Table of density of states near the Fermi level and substitution energy: point defects in crystals that contain silicon

Here you will find 11 point defects in crystals that contain silicon together with their density of states near the Fermi level and substitution energy. Every value comes from a PBEsol calculation run in the unnamed code.

| crystal | crystal structure | defect | DOS within 0.4 eV of the Fermi level (states/eV per atom) | substitution energy (eV) |
|---|---|---|---|---|
| ThSiS | I4/mmm | As-doped, cell of 30 atoms | 0.24 | −0.796 |
| Ti3Co3SiGe2 | P-6 | As-doped, cell of 27 atoms | 0.77 | −0.549 |
| Si3Ge3Sn2 | Cm | Ga-doped, cell of 32 atoms | 0.12 | −0.089 |
| Ti2SiGe | P2/m | Ga-doped, +1.5% biaxial strain in the (001) plane, cell of 24 atoms | 0.63 | 0.005 |
| Sc4Ir7Si6 | Im-3m | Zr-doped, cell of 34 atoms | 0.42 | 0.005 |
| Si3Sn | Cm | Al-doped, cell of 24 atoms | 0.16 | 0.403 |
| Si11Pb | P3m1 | As-doped, cell of 48 atoms | 0.15 | 0.411 |
| NbSi2 | P6_422 | W-doped, cell of 27 atoms | 0.33 | 0.784 |
| ZrHfTi2Si8 | Cm | Ta-doped, cell of 24 atoms | 0.33 | 0.848 |
| ThTc2Si2 | I4/mmm | Ga-doped, +1.6% biaxial strain in the (001) plane, cell of 25 atoms | 0.88 | 1.272 |
| Hf2Ti5NbSi8 | Pmm2 | Na-doped, cell of 32 atoms | 0.59 | 2.396 |

If you compare substitution energy with density of states near the Fermi level row by row, no consistent trend shows up. Averaged over the 4 crystals that contain titanium, the density of states near the Fermi level is 0.58 states/eV per atom. For the remaining crystals it is 0.33 states/eV per atom. Defect energies are given for neutral defects, with atoms exchanged with the pure elements.